The table below lists the change in volume per atom and distance to the site's neighbours of 10 point defects in crystals that contain hafnium. I calculated all values with PBE in VASP 6.6.1.

```
crystal   crystal structure    defect  change in volume (%)  mean distance to neighbours (Å)
Zr3HfO8               P-4m2  8.33% Ta                  −0.3                           1.9928
Hf3Ge3N8                 R3   6.25% C                   1.2                           2.0822
HfO2               P4_2/nmc   6.25% F                   0.5                           2.1325
HfC                  P6_3mc     25% N                  −2.3                           2.1510
HfWN2                 P-6m2  11.1% Nb                   0.3                           2.1969
Hf3Ti2N5               R-3m     20% C                   1.5                           2.2642
HfN               rock salt   6.25% W                  −0.8                           2.2835
HfPd3              P6_3/mmc  8.33% Ta                  −0.2                           2.8045
ZrHf                WC type  12.5% Ta                  −1.2                           3.1458
Hf2SnC             P6_3/mmc  12.5% Pb                   0.5                           3.2272
```

The largest change in volume per atom in the table belongs to Hf3Ti2N5 with 20% C (1.5 %), the smallest to HfC with 25% N (−2.3 %). Sorting the table by change in volume per atom does not bring the distance to the site's neighbours values into any recognizable order. I split the table into the 4 crystals that contain nitrogen and the remaining ones. Their mean changes in volume per atom are 0.5 % and −0.5 %.